Density of states near the Fermi level and defect formation energy of point defects in crystals that contain ruthenium: calculated values

The values in the table are the density of states near the Fermi level and defect formation energy of 10 point defects in crystals that contain ruthenium, each calculated with r2SCAN in VASP.

```
crystal,crystal structure,defect,DOS within 0.4 eV of the Fermi level (states/eV per atom),defect formation energy (eV)
Ir5Ru3,Amm2,"Ru-on-Ir antisite (site 3 of 3), cell of 32 atoms",0.977,-0.15
Al3CuRu,I4mm,"H interstitial, cell of 26 atoms",0.291,0.78
IrRu,Cm,"Ir-on-Ru antisite (site 4 of 5), cell of 30 atoms",0.927,0.02
Zr2RuC,P6_3/mmc,"C vacancy, cell of 31 atoms",0.647,2.10
AlRu,CsCl type,"Ru-on-Al antisite, cell of 32 atoms",0.779,3.98
IrRu5,R32,"Ru vacancy (next to 3 Ir and 9 Ru), cell of 23 atoms",0.901,2.65
Ta4Ru3W,I4/mmm,"W vacancy, cell of 31 atoms",0.739,1.64
PdRuSi4,R-3m,"Si vacancy (10-fold site), cell of 23 atoms",0.393,1.18
Ir3RuO8,Immm,"O interstitial, cell of 25 atoms",0.473,3.66
Al3Rh2Ru,P4/mmm,"B interstitial, cell of 25 atoms",0.235,2.28
```

The highest defect formation energy belonged to the Ru-on-Al antisite in AlRu (3.98 eV), the lowest to the Ru-on-Ir antisite in Ir5Ru3 (−0.15 eV). There was no obvious pattern connecting the defect formation energy to the density of states near the Fermi level in this set.